For 11 crystals that contain strontium I computed band gap and mean nearest-neighbour distance at the LDA level in the unnamed plane-wave code. The table gives the values.

| crystal | band gap (eV) | mean nearest-neighbour distance (Å) |
|---|---|---|
| Sr5CaGeSnO2 (Amm2) | 0.00 | 2.6198 |
| Sr2HfNbO6 (P4/mmm) | 0.00 | 2.1721 |
| BaSrHf2O6 (Pmc2_1) | 3.60 | 2.1650 |
| SrZr2PbO6 (Pmm2) | 3.43 | 2.1250 |
| Sr3MgIrO6 (R-3c) | 0.00 | 2.1238 |
| SrCaTi4Pb2O12 (I4/mmm) | 1.92 | 2.0784 |
| Sr3ZnFe2O6 (P4/mmm) | 0.00 | 2.0711 |
| BaSrTi2O6 (Amm2) | 1.94 | 2.0602 |
| SrGdCuO4 (I4mm) | 0.00 | 2.0322 |
| Ba2SrCo3O6 (C2) | 0.00 | 2.0165 |
| SrRu2O6 (P-31m) | 0.00 | 1.9736 |

No clear connection between the band gap and the mean nearest-neighbour distance shows up in these results. The largest mean nearest-neighbour distance in the table belongs to Sr5CaGeSnO2 (2.6198 Å), the smallest to SrRu2O6 (1.9736 Å).